Listed below are the density of states near the Fermi level, density and volume per atom of 13 crystals that contain tungsten, as calculated with r2SCAN in VASP 6.6.1.

```
crystal            structure  DOS within 0.2 eV of the Fermi level (states/eV per atom)  density (g/cm³)  volume per atom (Å³)
Ti3W2MoSi3              I4mm                                                      0.767             8.53                 14.96
AgWO3       cubic perovskite                                                      0.216             9.51                 11.86
WMo2C3                 P-6m2                                                      0.184            10.95                 10.41
WO2                 I4_1/amd                                                      0.280            11.03                 10.83
V2RuW                Heusler                                                      0.425            11.55                 13.90
Cr5W3                   Cmm2                                                      0.616            12.73                 13.23
Ta2VWN4                 P3m1                                                      0.244            13.42                 10.10
Ta2WMo2                 Fmmm                                                      0.549            14.75                 16.61
HfW4CN4                  R3m                                                      0.444            15.29                 10.66
TaAlW5Mo                 R3m                                                      0.621            15.86                 16.00
Ta2W2CN                 P2/m                                                      0.426            16.11                 12.98
AlW7                    Cmmm                                                      0.407            17.26                 15.80
Ir7W                   Fm-3m                                                      0.602            22.01                 14.42
```

- Of all crystals here, Ta2VWN4 comes out with the smallest volume per atom, 10.10 Å³. At the other end is Ta2WMo2, with 16.61 Å³.
- Crystals with a larger volume per atom mostly have a higher density of states near the Fermi level as well.
- AlW7 and Cr5W3 go against this tendency. With a volume per atom of 15.80 Å³, AlW7 is above Cr5W3 (13.23 Å³), while the density of states near the Fermi level of AlW7, 0.407 states/eV per atom, is lower than that of Cr5W3, 0.616 states/eV per atom.
- Compare Ta2WMo2 with Ti3W2MoSi3 as well: with 16.61 Å³ against 14.96 Å³, Ta2WMo2 has the larger volume per atom, but with 0.549 states/eV per atom against 0.767 states/eV per atom, its density of states near the Fermi level is lower.
- Averaged over the 3 crystals that contain nitrogen, the volume per atom is 11.25 Å³. For the remaining crystals the mean is 13.80 Å³.